For 15 crystals that contain oxygen I ran revPBE calculations in GPAW. The table shows the resulting band gaps. For the structures I used PBEsol relaxations done in advance, with a different method from the one used here. The mean atomic mass in the table is taken from the formula and is not a calculation result.

| crystal | band gap (eV) | mean atomic mass (u) |
|---|---|---|
| HfO2 (Pca2_1) | 4.4 | 70.2 |
| ScBiO3 (P3m1) | 1.5 | 60.4 |
| HfTiO4 (I4_1/a) | 3.2 | 48.4 |
| Hf2TiSiO8 (I-4m2) | 3.7 | 46.7 |
| Sc3BiO6 (R3) | 3.1 | 44.0 |
| BaZrFe2O6 (P4/mmm) | 0.0 | 43.6 |
| Cd2SeSO6 (Pm) | 2.6 | 43.2 |
| ScNbO2 (R-3m) | 0.0 | 42.5 |
| MgIn2GeO6 (P4/mmm) | 0.0 | 42.3 |
| BaSrTi2O6 (Cm) | 2.0 | 41.7 |
| LaYSc2O6 (P-3m1) | 3.4 | 41.4 |
| ZnNiO2 (Cm) | 0.0 | 39.0 |
| Ge2SeSO6 (Pm) | 2.7 | 35.2 |
| Mg3Ti2O7 (Cmc2_1) | 3.0 | 23.4 |
| SiP2O7 (P2_1/c) | 5.4 | 20.2 |

With a mean atomic mass of 43.2 u for Cd2SeSO6 and 42.5 u for ScNbO2, the two are close, yet the band gap comes out at 2.6 eV and 0.0 eV. For these entries the mean atomic mass and the band gap look unrelated, at least without a clear trend one way or the other. Taking only the 3 crystals that contain hafnium, the average band gap is 3.8 eV. The remaining crystals average 2.0 eV. Whether all of these crystals can be made is not something these calculations show. Some of them exist only on paper.